## Calculated mean nearest-neighbour distance and density of crystals that contain carbon

For 17 crystals that contain carbon, the mean nearest-neighbour distance and density were determined by calculation. The method was AM05 and the code was VASP 6.6.1. Values of the mean atomic mass are derived from the formula rather than from the calculations. These calculations give no indication of whether each crystal can be synthesised, and some of them have so far been proposed only on paper.

```json
[
  {"crystal": "Ta2WCN2", "structure": "Pm", "mean nearest-neighbour distance (Å)": 2.0693, "density (g/cm³)": 14.60, "mean atomic mass (u)": 97.6},
  {"crystal": "TaC", "structure": "P-62m", "mean nearest-neighbour distance (Å)": 2.1553, "density (g/cm³)": 13.52, "mean atomic mass (u)": 96.5},
  {"crystal": "HfC", "structure": "rock salt", "mean nearest-neighbour distance (Å)": 2.2993, "density (g/cm³)": 13.01, "mean atomic mass (u)": 95.3},
  {"crystal": "HfSnC2", "structure": "P-4m2", "mean nearest-neighbour distance (Å)": 2.1689, "density (g/cm³)": 8.37, "mean atomic mass (u)": 80.3},
  {"crystal": "TaNbMoC2", "structure": "R3m", "mean nearest-neighbour distance (Å)": 2.1423, "density (g/cm³)": 10.75, "mean atomic mass (u)": 78.8},
  {"crystal": "ZrWC2", "structure": "R-3m", "mean nearest-neighbour distance (Å)": 2.2136, "density (g/cm³)": 11.06, "mean atomic mass (u)": 74.8},
  {"crystal": "Zr2HfC3", "structure": "P-3m1", "mean nearest-neighbour distance (Å)": 2.3174, "density (g/cm³)": 8.78, "mean atomic mass (u)": 66.2},
  {"crystal": "TiWCN", "structure": "R3m", "mean nearest-neighbour distance (Å)": 2.1129, "density (g/cm³)": 10.87, "mean atomic mass (u)": 64.4},
  {"crystal": "Rb2PdC2", "structure": "P-3m1", "mean nearest-neighbour distance (Å)": 2.1720, "density (g/cm³)": 3.78, "mean atomic mass (u)": 60.3},
  {"crystal": "CaHfNi2C2", "structure": "P-4m2", "mean nearest-neighbour distance (Å)": 2.0008, "density (g/cm³)": 7.11, "mean atomic mass (u)": 60.0},
  {"crystal": "Nb2CS", "structure": "P6_3/mmc", "mean nearest-neighbour distance (Å)": 2.2976, "density (g/cm³)": 7.08, "mean atomic mass (u)": 57.5},
  {"crystal": "MoC", "structure": "WC type", "mean nearest-neighbour distance (Å)": 2.1774, "density (g/cm³)": 8.87, "mean atomic mass (u)": 54.0},
  {"crystal": "ZrSiC2", "structure": "R3m", "mean nearest-neighbour distance (Å)": 1.9695, "density (g/cm³)": 4.53, "mean atomic mass (u)": 35.8},
  {"crystal": "V2AlC", "structure": "R-3m", "mean nearest-neighbour distance (Å)": 2.1874, "density (g/cm³)": 4.90, "mean atomic mass (u)": 35.2},
  {"crystal": "Sc3C2Cl", "structure": "P-3m1", "mean nearest-neighbour distance (Å)": 2.3343, "density (g/cm³)": 3.67, "mean atomic mass (u)": 32.4},
  {"crystal": "Mg2C", "structure": "antifluorite", "mean nearest-neighbour distance (Å)": 2.3503, "density (g/cm³)": 2.52, "mean atomic mass (u)": 20.2},
  {"crystal": "SiC", "structure": "wurtzite", "mean nearest-neighbour distance (Å)": 1.8826, "density (g/cm³)": 3.22, "mean atomic mass (u)": 20.0}
]
```

A higher density is, for the most part, accompanied by a higher mean atomic mass. One exception is TiWCN relative to HfSnC2. The density is 10.87 g/cm³ for TiWCN and 8.37 g/cm³ for HfSnC2, but the mean atomic mass of TiWCN, 64.4 u, is lower than the 80.3 u of HfSnC2. The lower density of HfSnC2 relative to TiWCN, despite its heavier atoms, arises entirely from its larger volume per atom (15.9 Å³ against 9.8 Å³). A second counter-example is provided by MoC and Rb2PdC2, where MoC has the higher density (8.87 g/cm³ and 3.78 g/cm³, respectively) but its mean atomic mass is lower (54.0 u and 60.3 u, respectively). Rb2PdC2 has the heavier atoms yet the lower density, a result attributable to its volume per atom of 26.5 Å³, compared with 10.1 Å³ for MoC. Of the crystals considered, Ta2WCN2 has the highest density, at 14.60 g/cm³, whereas Mg2C has the lowest, at 2.52 g/cm³. Averaged over the 3 crystals that contain tantalum, the density is 12.96 g/cm³. For the other crystals the mean is 6.98 g/cm³.